Calculated mean nearest-neighbour distance and surface energy for films with (10-10) faces

So what we're looking at is mean nearest-neighbour distance and surface energy for 11 films with (10-10) faces, all calculated with LDA in SIESTA.

```
crystal        crystal structure    film  mean nearest-neighbour distance (Å)  surface energy (J/m²)
Pb(10-10)                    hcp  17.9 Å                                 3.37                  0.482
Al(10-10)               P6_3/mmc   9.9 Å                                 2.80                  1.099
CuSn(10-10)            NiAs type   7.1 Å                                 2.53                  1.300
NiSb(10-10)            NiAs type  13.7 Å                                 2.52                  1.249
InP(10-10)              wurtzite   3.6 Å                                 2.49                  0.598
In3Ni2(10-10)              P-3m1   3.8 Å                                 2.44                  1.694
AlP(10-10)              wurtzite  16.7 Å                                 2.33                  1.014
TaN(10-10)                 P-62m  12.0 Å                                 2.06                  3.360
VMoN2(10-10)               P-3m1   7.3 Å                                 2.01                  2.799
SiC(10-10)             NiAs type   9.9 Å                                 1.99                  3.670
WN(10-10)               wurtzite  10.1 Å                                 1.98                  1.709
```

A crystal with a larger mean nearest-neighbour distance here usually has a lower surface energy, though it isn't a strict rule. If you compare CuSn(10-10) with AlP(10-10), it goes against the trend. CuSn(10-10) has the larger mean nearest-neighbour distance (2.53 Å against 2.33 Å), and still its surface energy (1.300 J/m²) is higher than that of AlP(10-10) (1.014 J/m²). Going by the trend, Al(10-10) has the larger mean nearest-neighbour distance, 2.80 Å against 2.49 Å for InP(10-10), so one would expect the usual ordering in surface energy. It does not hold here either, since 1.099 J/m² for Al(10-10) is higher than 0.598 J/m² for InP(10-10). Among these crystals, Pb(10-10) has the largest mean nearest-neighbour distance, 3.37 Å, while WN(10-10) has the smallest, 1.98 Å. For SiC(10-10) and WN(10-10) the mean nearest-neighbour distance hardly differs (1.99 Å and 1.98 Å), while the surface energy clearly does (3.670 J/m² and 1.709 J/m²).